### Point defects in crystals that contain selenium: maximum shift of a host atom, gap between filled and empty levels, outward shift of the neighbours and defect formation energy

This brief collects calculated values of maximum shift of a host atom, gap between filled and empty levels, outward shift of the neighbours and defect formation energy for 8 point defects in crystals that contain selenium. All calculations were done with rev-vdW-DF2 in VASP.

| crystal | crystal structure | defect | max. shift of a host atom (Å) | gap between filled and empty levels (eV) | mean outward shift of neighbours (Å) | defect formation energy (eV) |
|---|---|---|---|---|---|---|
| MoTeSe | P-6m2 | Te vacancy, cell of 23 atoms | 0.1 | 0.200 | -0.098 | 2.296 |
| InSe | P6_3/mmc | Se vacancy, cell of 31 atoms | 0.3 | 0.342 | -0.253 | 2.210 |
| ZrHf2Se3S3 | P3m1 | Se-on-Hf antisite (next to 3 S and 3 Se), cell of 36 atoms | 0.1 | 0.025 | 0.023 | 5.053 |
| Mo2Te3Se | P3m1 | Se-on-Mo antisite (next to 3 Se and 3 Te), cell of 24 atoms | 0.3 | 0.000 | 0.176 | 4.001 |
| WMoSe2S2 | P-6m2 | W-on-Se antisite, cell of 24 atoms | 0.1 | 0.000 | -0.053 | 5.684 |
| CdPbSeS | R3m | S-on-Se antisite, cell of 28 atoms | 0.1 | 0.772 | -0.070 | -0.245 |
| PdPtSe2S2 | P-1 | Se-on-Pt antisite (site 2 of 2), cell of 24 atoms | 0.3 | 0.243 | 0.198 | 1.544 |
| Mo2TeSeS2 | P3m1 | S vacancy (site 2 of 2), cell of 23 atoms | 0.0 | 0.000 | -0.015 | 3.597 |

Crystals with a higher defect formation energy tend to have a smaller gap between filled and empty levels. For the Se-on-Hf antisite in ZrHf2Se3S3 and the S vacancy in Mo2TeSeS2, the relation is reversed. The defect formation energy of the Se-on-Hf antisite in ZrHf2Se3S3 is higher (5.053 eV against 3.597 eV), but its gap between filled and empty levels is larger (0.025 eV against 0.000 eV). Taking only the 4 crystals that contain molybdenum, the gap between filled and empty levels averages 0.050 eV. The remaining crystals average 0.346 eV. Each defect is neutral, and its energy is computed for atoms exchanged with the pure elements.